Below are calculated values for 14 crystals of four elements. The table gives the density and volume per atom, computed with PBE in VASP 6.6.1. Unlike the other columns, the mean atomic mass was not calculated. It is taken from the formula.

```
crystal     structure  density (g/cm³)  mean atomic mass (u)  volume per atom (Å³)
AlGa5Sb5P          Cm              5.0                  84.6                28.379
AlGa3Sb3As       P3m1              4.9                  84.5                28.515
LaTaPb2O6        Pmm2              7.6                  83.0                18.147
GaInCu2Se4       Aem2              5.4                  78.4                24.210
MnCo9PtRu        P3m1             10.4                  73.5                11.741
Hf2InCuO6      P4/mmm              7.8                  63.1                13.437
YInSb2N4         Pmm2              7.0                  62.9                14.992
Zr2HfVN4         Pmm2              8.5                  58.5                11.361
HfSi3Pb2N8         Pm              6.8                  56.4                13.838
Sr3HfMoO7        I4mm              6.3                  54.1                14.358
YTiTa2O8           C2              7.4                  52.2                11.689
AlGaIn2N4      P222_1              5.9                  47.8                13.402
LiZr2GaO6      P4/mmm              4.2                  35.5                13.973
LaCr2BO6          R32              5.4                  35.0                10.754
```

In general, a higher mean atomic mass goes with a larger volume per atom. MnCo9PtRu and Sr3HfMoO7 break the tendency. With 73.5 u, MnCo9PtRu has a higher mean atomic mass than Sr3HfMoO7, which has 54.1 u. Yet the volume per atom of MnCo9PtRu, 11.741 Å³, is smaller than that of Sr3HfMoO7, 14.358 Å³. Likewise, Zr2HfVN4 and LiZr2GaO6 run against the tendency. For Zr2HfVN4, the mean atomic mass is 58.5 u and the volume per atom is 11.361 Å³. For LiZr2GaO6, the values are 35.5 u and 13.973 Å³. So Zr2HfVN4 has the higher mean atomic mass but the smaller volume per atom. The largest volume per atom belongs to AlGa3Sb3As, at 28.515 Å³. The smallest belongs to LaCr2BO6, at 10.754 Å³.

PBE usually gives volumes slightly larger than measured. The densities are then slightly too low.